### Calculated band gaps for a set of crystals of space group C2/m

The following table presents the band gaps of 10 crystals of space group C2/m, as calculated with HSE06@PBE using GPAW. Prior to these calculations, the structures were relaxed with PBEsol. Of the quantities listed, the mean atomic mass alone is taken from the formula and not from the calculations.

```
crystal      band gap (eV)  mean atomic mass (u)
Ba2LaAg5O6           2.021                    75
Ba2LaAg5Se6          2.129                   102
Ba2LaAg5S6           2.360                    82
NaLi2Rh3O6           3.148                    37
Rb2GeS3              3.310                    57
Na3GaO3              4.051                    27
Li2ZnGeO4            4.494                    27
Si2GeSnO8            4.511                    31
SrH2CClO3            5.341                    23
HfSiO4               6.792                    45
```

The mean atomic mass and the band gap vary largely in opposite directions: a higher mean atomic mass usually coincides with a smaller band gap. HfSiO4 and Na3GaO3 do not follow the tendency. The mean atomic mass is 45 u for HfSiO4 and 27 u for Na3GaO3, so higher for HfSiO4, while the band gap of HfSiO4 (6.792 eV) is larger than that of Na3GaO3 (4.051 eV).

The values of the band gap span the interval between 2.021 eV, found for Ba2LaAg5O6, and 6.792 eV, found for HfSiO4. Taken as a group, the 3 crystals that contain barium reach a mean band gap of 2.170 eV. The mean for the rest of the table is 4.521 eV. Descending one group of the periodic table in a single element gives the series Ba2LaAg5O6 2.021 eV, Ba2LaAg5S6 2.360 eV, Ba2LaAg5Se6 2.129 eV, along which the band gap shows no uniform trend.